For 14 crystals of space group P2/m that contain chlorine we have calculated the formation energy and lattice parameter b with MACE-MPA-0, and the runs were done in MACE 0.3.16. The results are tabulated below.

<table>
<tr><th>crystal</th><th>formation energy (eV/atom)</th><th>b (Å)</th></tr>
<tr><td>ZnGaS2Cl</td><td>-0.5750</td><td>3.47</td></tr>
<tr><td>Y4PClO4</td><td>-3.1038</td><td>3.85</td></tr>
<tr><td>Y4AsClO4</td><td>-3.0724</td><td>3.86</td></tr>
<tr><td>ScCdS2Cl</td><td>-1.1551</td><td>3.68</td></tr>
<tr><td>Y4SbClO4</td><td>-2.9741</td><td>3.85</td></tr>
<tr><td>InCdS2Cl</td><td>-0.5912</td><td>3.71</td></tr>
<tr><td>Li5NCl2</td><td>-1.1322</td><td>3.63</td></tr>
<tr><td>GaCdS2Cl</td><td>-0.5923</td><td>3.48</td></tr>
<tr><td>AlCdS2Cl</td><td>-0.7842</td><td>3.46</td></tr>
<tr><td>ZrPtAs2Cl2</td><td>-0.5149</td><td>3.95</td></tr>
<tr><td>TiPtP2Cl2</td><td>-0.4676</td><td>3.74</td></tr>
<tr><td>HfPtP2Cl2</td><td>-0.5517</td><td>3.81</td></tr>
<tr><td>ZrPtP2Cl2</td><td>-0.5608</td><td>3.76</td></tr>
<tr><td>K6BrCl5</td><td>-2.0284</td><td>4.56</td></tr>
</table>

No obvious pattern links the lattice parameter b of these crystals to their formation energy. The lattice parameter b shows no steady trend down the group in Y4PClO4 3.85 Å, Y4AsClO4 3.86 Å, Y4SbClO4 3.85 Å, although the rest of the formula stays the same. Averaged over the 5 crystals that contain sulfur, the lattice parameter b is 3.56 Å. For the remainder the average is 3.89 Å. Y4SbClO4 and HfPtP2Cl2 have almost the same lattice parameter b (3.85 Å and 3.81 Å), yet their values of formation energy differ clearly: -2.9741 eV/atom against -0.5517 eV/atom.